## Table of change in volume per atom and maximum gap near the Fermi level for point defects in crystals that contain arsenic

The table below lists the change in volume per atom and maximum gap near the Fermi level of 11 point defects in crystals that contain arsenic. All values were calculated with PBE in VASP 6.6.1.

```
crystal,crystal structure,defect,change in volume (%),max. gap near the Fermi level (eV)
Al7As4P3,C2,"Ge-doped, cell of 28 atoms",0.7,1.327
Al2GaAs2P,P3m1,"S-doped, cell of 24 atoms",-0.4,1.164
Al2AsP,Pm,16.7% S,-0.4,1.148
Al7As5P2,R3m,"Sn-doped, cell of 42 atoms",1.6,1.106
SrMg2As2,P-3m1,"16.7% In, −3% biaxial strain in the (0001) plane",0.8,1.020
Ga7As2P5,R3m,"Si-doped, cell of 42 atoms",0.4,0.806
NaMgAs,P4/nmm,"Se-doped, cell of 24 atoms",1.5,0.777
Al2SbAs,P-4m2,"Te-doped, cell of 32 atoms",1.8,0.704
Li4Zn4As3P,P-43m,"Si-doped, cell of 24 atoms",-0.7,0.648
GaInAsP,Pmm2,"Al-doped, −1% biaxial strain in the (100) plane, cell of 32 atoms",0.0,0.328
ZnAs,Pbca,6.25% Ga,0.9,0.211
```

Sorting the table by maximum gap near the Fermi level does not bring the change in volume per atom into any recognizable order. If we separate out the 7 crystals that contain phosphorus, their mean change in volume per atom comes to 0.2 %, against 1.2 % for the rest. The change in volume per atom is largest for Te-doped Al2SbAs (1.8 %) and smallest for Si-doped Li4Zn4As3P (-0.7 %).